**Volume per atom, band gap and density for a set of crystals that contain barium**

For 9 crystals that contain barium, the table gives volume per atom, band gap and density as calculated with rVV10 in VASP 6.6.1. Unlike the other columns, the mean atomic mass comes from the formula alone.

| crystal | volume per atom (Å³) | band gap (eV) | density (g/cm³) | mean atomic mass (u) |
|---|---|---|---|---|
| BaIBr (half-Heusler) | 43.6 | 3.717 | 4.37 | 114.7 |
| BaTiO3 (cubic perovskite) | 13.1 | 1.709 | 5.89 | 46.6 |
| BaMoGeO6 (P312) | 15.0 | 1.551 | 4.94 | 44.7 |
| BaSnO2 (Cmc2_1) | 20.1 | 1.332 | 5.96 | 72.0 |
| BaCaInRuO6 (F-43m) | 13.8 | 0.453 | 5.87 | 48.9 |
| BaSnO3 (cubic perovskite) | 14.8 | 0.283 | 6.84 | 60.8 |
| BaCaGaRuO6 (F-43m) | 12.6 | 0.218 | 5.85 | 44.4 |
| BaCaAlRuO6 (F-43m) | 12.0 | 0.000 | 5.53 | 40.1 |
| Ba2Bi2Te5 (P-3m1) | 40.4 | 0.000 | 6.08 | 147.8 |

A larger volume per atom tends to go with a higher mean atomic mass. BaMoGeO6 and BaCaInRuO6 run against this: BaMoGeO6 has the larger volume per atom (15.0 Å³ against 13.8 Å³), yet its mean atomic mass is lower (44.7 u against 48.9 u). The 3 crystals that contain calcium have a mean volume per atom of 12.8 Å³, the others one of 24.5 Å³. The series BaCaAlRuO6 12.0 Å³, BaCaGaRuO6 12.6 Å³, BaCaInRuO6 13.8 Å³ replaces one element by the next in its group, and each step raises the volume per atom. The volume per atom is largest for BaIBr and smallest for BaCaAlRuO6, at 43.6 Å³ and 12.0 Å³.

Such calculations leave open whether all of these crystals can be made. Several exist only on paper.